# Summary: shear modulus, elastic constant C44, minimum optical phonon frequency and elastic constant C13 of crystals that contain tellurium

I calculated the shear modulus, elastic constant C44, minimum optical phonon frequency and elastic constant C13 of 8 crystals that contain tellurium with PBEsol, using VASP 6.6.1, and the values are collected below.

\begin{tabular}{lrrrrr}
\hline
crystal & structure & shear modulus (GPa) & C44 (GPa) & min. optical phonon at Γ (cm⁻¹) & C13 (GPa) \\
\hline
RbTlTe2 & P6\_3/mmc & 5 & 9.0 & 22 & 17 \\
ScAuTe2 & R-3m & 9 & 3.0 & 43 & 43 \\
Cd2HgTe3 & P3m1 & 14 & 11.8 & 20 & 28 \\
GaAgHg2Te4 & I-4 & 16 & 22.2 & 24 & 39 \\
ZnPb2Te2S & P-3m1 & 18 & 21.5 & 29 & 44 \\
Zn2CdTe3 & P6\_3mc & 19 & 16.1 & 22 & 28 \\
Zn2AlAgTe4 & I-42m & 21 & 28.0 & 42 & 42 \\
Be2TeSe & I-42d & 46 & 58.0 & 109 & 47 \\
\hline
\end{tabular}

Most crystals with a higher elastic constant C44 also have a higher shear modulus. An exception to this tendency: GaAgHg2Te4 has an elastic constant C44 of 22.2 GPa, above the 16.1 GPa of Zn2CdTe3, but its shear modulus (16 GPa) is lower than that of Zn2CdTe3 (19 GPa). Of all entries, Be2TeSe shows the highest shear modulus, at 46 GPa, while the lowest shear modulus belongs to RbTlTe2, at 5 GPa.